The minimum direct gaps of crystals that contain zinc

In this table you will find 13 crystals that contain zinc. I computed their minimum direct gaps with LDA, running CP2K 2026.2. Before these calculations, the structures had been relaxed with another method, namely PBEsol. The mean atomic mass in the table is not a result of the calculations. It follows directly from the formula.

| crystal | minimum direct gap (eV) | mean atomic mass (u) |
|---|---|---|
| Mg2ZnO3 (Immm) | 3.448 | 27.00 |
| Mg4ZnO5 (Immm) | 3.329 | 24.26 |
| ZnF2 (rutile) | 3.263 | 34.46 |
| MgZnGeSnO6 (R3) | 2.319 | 37.70 |
| ZnGeN2 (Pna2_1) | 2.023 | 41.51 |
| ZnS (zinc blende) | 1.955 | 48.72 |
| Zn2SeS (R3m) | 1.297 | 60.45 |
| MgZn2O3 (P6_3mc) | 1.242 | 33.84 |
| Mg2Zn3O5 (R3m) | 1.223 | 32.47 |
| Mg3Zn2CdO6 (Cm) | 1.168 | 34.34 |
| ZnIn2S4 (spinel) | 1.163 | 60.47 |
| MgSc4ZnSe8 (F-43m) | 0.330 | 64.38 |
| Zn3Hg2SeS4 (R3m) | 0.189 | 80.45 |

At one end of the range in minimum direct gap stands Mg2ZnO3 with 3.448 eV, at the other Zn3Hg2SeS4 with 0.189 eV. Where the minimum direct gap is larger, the mean atomic mass is mostly lower. Not every pair fits. For MgZnGeSnO6 and Mg2Zn3O5 the minimum direct gap is 2.319 eV and 1.223 eV, the mean atomic mass 37.70 u and 32.47 u, so MgZnGeSnO6 has the higher mean atomic mass in spite of its larger minimum direct gap. Likewise, ZnS has a larger minimum direct gap than Mg3Zn2CdO6, at 1.955 eV compared with 1.168 eV, while its mean atomic mass, 48.72 u, is higher than that of Mg3Zn2CdO6, which is 34.34 u. A near match in minimum direct gap, 1.168 eV for Mg3Zn2CdO6 and 1.163 eV for ZnIn2S4, does not carry over to the mean atomic mass, which is 34.34 u and 60.47 u. Among the 3 crystals that contain selenium, the minimum direct gap averages 0.605 eV. Among the others it averages 2.113 eV.